Films that contain zinc compared by band gap, ionisation energy and electron affinity

Here are 9 films that contain zinc, with their band gap, ionisation energy and electron affinity as calculated with LDA using CP2K. These values rest on structures that had already been relaxed with a different method, PBE.

| crystal | crystal structure | film | band gap (eV) | ionisation energy (eV) | electron affinity (eV) |
|---|---|---|---|---|---|
| MgZnF4(100) | P-42_1m | 4.7 Å | 4.5 | 9.31 | 4.76 |
| Cs2CaZnBr6(110) | Fm-3m | 15.7 Å | 2.5 | 6.68 | 4.18 |
| ZnCd3Se2S2(010) | Cm | 4.2 Å | 2.1 | 6.07 | 4.00 |
| ZnHg4Te5(100) | I-4m2 | 4.6 Å | 1.5 | 5.30 | 3.80 |
| Mg2Zn3SnSe3S3(10-10) | P31m | 6.0 Å | 1.3 | 5.05 | 3.75 |
| ZnO(110) | zinc blende | 8.2 Å | 1.2 | 6.39 | 5.19 |
| Mg3Zn4Cd2O9(010) | – | 15 Å, Cd at the surface | 0.8 | 5.77 | 4.97 |
| Zn2Hg2TeSe2S(11-20) | R3m | 10.7 Å | 0.8 | 5.53 | 4.77 |
| K4ZnP2(11-20) | R-3m | 14.1 Å | 0.4 | 2.98 | 2.62 |

By and large, the larger the band gap, the higher the ionisation energy. Not every pair fits. With a band gap of 1.3 eV, Mg2Zn3SnSe3S3(10-10) is ahead of Mg3Zn4Cd2O9(010) at 0.8 eV, but its ionisation energy of 5.05 eV is lower than the 5.77 eV of Mg3Zn4Cd2O9(010). MgZnF4(100) tops the list for band gap with 4.5 eV, while K4ZnP2(11-20) comes last with 0.4 eV.